# Computed mean nearest-neighbour distance, maximum zone-centre phonon frequency without LO shift and minimum optical phonon frequency across crystals that contain yttrium

This table summarizes mean nearest-neighbour distance, maximum zone-centre phonon frequency without LO shift and minimum optical phonon frequency of 11 crystals that contain yttrium, as computed at the PET-OMat-S level with UPET.

```
crystal,mean nearest-neighbour distance (Å),"max. phonon at Γ, no LO shift (cm⁻¹)",min. optical phonon at Γ (cm⁻¹)
Y3Sc4N7 (C2/m),2.2994,600,133
Y2GaRe4GeC2 (Amm2),2.2275,858,82
PrY (R-3m),3.6186,103,58
LiY3Cd2Pd2 (R-3m),2.8890,349,49
Ba4Y2ScSbSe10 (Cm),2.8726,300,24
YSc2AlN4 (C2/m),2.2046,651,-71
LaYRu6Sn4 (P6/mmm),2.7839,267,-92
Y3CoO6 (P-62m),2.0524,586,-106
Y3AlInN5 (Cm),2.1568,579,-268
YAlInN3 (I4mm),2.0948,716,-276
Y2GaBN4 (P3m1),1.9019,1225,-361
```

In general, maximum zone-centre phonon frequency without LO shift falls as mean nearest-neighbour distance rises in this set. Compared with Y3CoO6, Y2GaRe4GeC2 has a larger mean nearest-neighbour distance (2.2275 Å versus 2.0524 Å) and yet a higher maximum zone-centre phonon frequency without LO shift (858 cm⁻¹ versus 586 cm⁻¹). Among all entries, PrY has the largest mean nearest-neighbour distance at 3.6186 Å, while Y2GaBN4 has the smallest at 1.9019 Å.

Imaginary phonon frequencies appear in the table with a negative sign, and they mark the structure as not stable in this form.